**Volume per atom and elastic constant C12 for crystals of two elements**

Covered here: 14 crystals of two elements, each with its volume per atom and elastic constant C12 as calculated by PET-MAD-S 1.6 in UPET 0.3.1.

| crystal | volume per atom (Å³) | C12 (GPa) |
|---|---|---|
| Cs2Te (P6_3/mmc) | 47.41 | 20.41 |
| TaIr2 (P6_422) | 15.66 | 266.82 |
| Nb3Te4 (P6_3/m) | 26.51 | 36.03 |
| V2In (I4/mmm) | 15.79 | 133.32 |
| WO3 (P6/mmm) | 14.91 | 90.03 |
| Ge7C (P-43m) | 19.67 | 55.33 |
| ZnNi (CsCl type) | 11.52 | 150.86 |
| CdPd2 (P6_3/mmc) | 17.15 | 112.98 |
| NbRu11 (R32) | 13.87 | 176.09 |
| HfO2 (fluorite) | 10.75 | 112.24 |
| TaPd8 (I4/mmm) | 15.13 | 89.62 |
| GaBi (zinc blende) | 32.11 | 32.35 |
| Si7Pb3 (R3m) | 25.99 | 38.46 |
| YSi2 (P6/mmm) | 19.18 | 89.57 |

Among all entries, Cs2Te shows the largest volume per atom (47.41 Å³) and HfO2 the smallest (10.75 Å³). Crystals with a higher elastic constant C12 mostly have a smaller volume per atom, though there are exceptions. Consider TaIr2 and HfO2. Although the elastic constant C12 of TaIr2 is higher (266.82 GPa against 112.24 GPa), its volume per atom is larger: 15.66 Å³ against 10.75 Å³.